Here we compare 9 crystals that contain oxygen by their minimum direct gaps. The values are not measured but calculated, with LAK in VASP. The calculations use structures that had previously been relaxed with r2SCAN. Unlike the other columns, the mean atomic mass was not calculated but taken from the formula.

```
crystal	mean atomic mass (u)	minimum direct gap (eV)
AlHO2 (Pmn2_1)	15	7.3
ScGaO3 (P6_3/mmc)	33	4.0
Li2TaNbO6 (P4/m)	38	3.0
HfSiGe2O8 (Cmmm)	40	3.4
Zr2HfTiO8 (C222)	45	3.5
ZrTiSn2O6 (Pmm2)	47	1.9
SrLi2Ta2O7 (I4/mmm)	48	3.4
SnO2 (I4/mmm)	50	2.6
ScPb2BiO6 (Amm2)	76	0.2
```

The largest minimum direct gap in the table belongs to AlHO2, at 7.3 eV, and the smallest to ScPb2BiO6, at 0.2 eV. Crystals with a larger minimum direct gap mostly have a lower mean atomic mass. Compare Zr2HfTiO8 with Li2TaNbO6. The minimum direct gap of Zr2HfTiO8 is 3.5 eV, that of Li2TaNbO6 3.0 eV, and yet the mean atomic mass of Zr2HfTiO8 (45 u) is higher than that of Li2TaNbO6 (38 u).